**Calculated density and mean nearest-neighbour distance for crystals of three elements**

Here are 11 crystals of three elements with their density and mean nearest-neighbour distance, calculated with SevenNet-l3i5 using SevenNet 0.13.0. Unlike the other columns, the mean atomic mass is simply worked out from the formula.

| crystal | structure | density (g/cm³) | mean atomic mass (u) | mean nearest-neighbour distance (Å) |
|---|---|---|---|---|
| ZnCdH4 | Cmmm | 4.9 | 30.3 | 1.8572 |
| HfVO4 | P2_1/m | 4.3 | 48.9 | 1.8853 |
| TaSiC2 | R3m | 7.8 | 58.3 | 1.9632 |
| YTaO4 | P2_1 | 7.5 | 55.6 | 2.0465 |
| MgCd3O4 | Pm | 5.6 | 53.2 | 2.1113 |
| Zn3CdS4 | P-43m | 4.2 | 54.6 | 2.3951 |
| V6SiGe | Pm-3 | 6.3 | 50.8 | 2.4019 |
| HfRhGe | P-62m | 11.8 | 118.0 | 2.6263 |
| ZrRuAs | P-62m | 8.8 | 89.1 | 2.6300 |
| TaNb2W | F-43m | 12.9 | 137.7 | 2.8459 |
| TlAgTe | Pnma | 8.3 | 146.6 | 3.0189 |

TlAgTe has the largest mean nearest-neighbour distance in the table, at 3.0189 Å, and ZnCdH4 the smallest, at 1.8572 Å. There is a tendency for a higher mean atomic mass to come with a larger mean nearest-neighbour distance. TaSiC2 and V6SiGe go the other way. The mean atomic mass is 58.3 u for TaSiC2 and 50.8 u for V6SiGe, so higher for TaSiC2, but the mean nearest-neighbour distance of TaSiC2 is smaller, 1.9632 Å against 2.4019 Å.